On the elastic constant C33 and longitudinal speed of sound of crystals of space group P6/mmm

We calculated the elastic constant C33 and longitudinal speed of sound of 12 crystals of space group P6/mmm with PET-OMAD-S in UPET. The table reports the results.

| crystal | C33 (GPa) | longitudinal speed of sound (km/s) |
|---|---|---|
| LaHg2 | 63 | 2.781 |
| SrZn3Cu2 | 140 | 4.226 |
| BaPd5 | 211 | 4.234 |
| LiZn2 | 115 | 4.362 |
| CaZn5 | 149 | 4.510 |
| InNi | 215 | 4.554 |
| SrGa2Ir3 | 294 | 4.567 |
| SrPd5 | 240 | 4.571 |
| YZn5 | 167 | 4.675 |
| LuB2 | 224 | 5.998 |
| LuYCo6B4 | 310 | 6.408 |
| MgSc3B8 | 331 | 10.606 |

The longitudinal speed of sound is highest for MgSc3B8 (10.606 km/s). It is lowest for LaHg2 (2.781 km/s). Where the elastic constant C33 is higher, the longitudinal speed of sound is usually higher too. The tendency does not hold for BaPd5 and CaZn5. Although the elastic constant C33 is higher for BaPd5, at 211 GPa compared with 149 GPa, its longitudinal speed of sound of 4.234 km/s is lower than the 4.510 km/s of CaZn5. The comparison of InNi and YZn5 likewise runs against the tendency. InNi has an elastic constant C33 of 215 GPa, which is higher than the 167 GPa of YZn5. Its longitudinal speed of sound of 4.554 km/s is nevertheless lower than the 4.675 km/s of YZn5.